# Calculated band gaps for crystals of four elements

Using VASP with HSEsol, we obtained the band gaps of 8 crystals of four elements, listed in the table below. All crystals entered the calculations in structures previously relaxed with rVV10. Mean atomic masses are taken from the formulas and do not depend on the calculations.

| crystal | structure | band gap (eV) | mean atomic mass (u) |
|---|---|---|---|
| AlGaSbAs | P3m1 | 0.000 | 73.3 |
| ScGe2SbTe5 | P3m1 | 0.681 | 105.6 |
| PtGeSe2S2 | P2/m | 0.772 | 81.6 |
| W3MoSe2S6 | P3m1 | 0.842 | 83.1 |
| GaInSeS | P-6m2 | 1.097 | 73.9 |
| InB2PN2 | Cm | 1.284 | 32.6 |
| GaB2PN2 | Cm | 2.174 | 25.1 |
| PdPtSe4O10 | P-1 | 2.260 | 48.6 |

Of all entries, PdPtSe4O10 has the largest band gap, 2.260 eV, and AlGaSbAs the smallest, 0.000 eV. The band gap and the mean atomic mass tend to move in opposite directions. Where the band gap is larger, the mean atomic mass is mostly lower. W3MoSe2S6 and AlGaSbAs go against this tendency. W3MoSe2S6 has the larger band gap (0.842 eV against 0.000 eV), yet its mean atomic mass, 83.1 u, is higher than that of AlGaSbAs, 73.3 u.